Results for crystals of three elements: minimum optical phonon frequency, longitudinal speed of sound and transverse speed of sound

The table gives minimum optical phonon frequency, longitudinal speed of sound and transverse speed of sound for 15 crystals of three elements, calculated with MACE-MPA-0 in MACE 0.3.16.

\begin{tabular}{lrrrr}
\hline
crystal & structure & min. optical phonon at Γ (cm⁻¹) & longitudinal speed of sound (km/s) & transverse speed of sound (km/s) \\
\hline
Al3InO6 & R-3 & 131.5 & 8.312 & 4.535 \\
Hf2Nb3C5 & R-3m & 86.3 & 7.543 & 4.370 \\
Ta2Nb3C5 & C2/m & 106.1 & 7.737 & 4.361 \\
CaMgS2 & R-3m & 162.2 & 6.841 & 4.018 \\
ScVAl2 & Pmmm & 114.1 & 6.771 & 3.706 \\
Sc6In2O & Fm-3m & 100.8 & 5.385 & 3.171 \\
Zn12WMo & R-3m & 61.2 & 5.243 & 2.834 \\
AlCo2Cu & C2/c & 98.1 & 5.631 & 2.813 \\
HfTaSi & Ima2 & 76.0 & 5.033 & 2.748 \\
GeSn2N4 & P2\_1/m & 59.7 & 5.755 & 2.490 \\
BaPd2P2 & I4/mmm & 28.1 & 4.493 & 2.191 \\
NiPdGe & Amm2 & 76.6 & 4.696 & 2.119 \\
K3I2Cl & P-3m1 & 39.8 & 2.832 & 1.573 \\
GaInBi2 & P3m1 & 28.8 & 2.665 & 1.289 \\
CdPtPb & half-Heusler & 92.5 & 2.505 & 1.080 \\
\hline
\end{tabular}

CaMgS2 has the highest minimum optical phonon frequency in the table, at 162.2 cm⁻¹, and BaPd2P2 the lowest, at 28.1 cm⁻¹. The tendency is for the minimum optical phonon frequency to be higher in crystals whose transverse speed of sound is higher. GeSn2N4 and CdPtPb are an exception. The transverse speed of sound of GeSn2N4, 2.490 km/s, exceeds that of CdPtPb, 1.080 km/s, yet the minimum optical phonon frequency of GeSn2N4 is lower: 59.7 cm⁻¹ against 92.5 cm⁻¹. Taking the 3 crystals that contain aluminium, the minimum optical phonon frequency averages 114.6 cm⁻¹, against 76.5 cm⁻¹ for the remainder.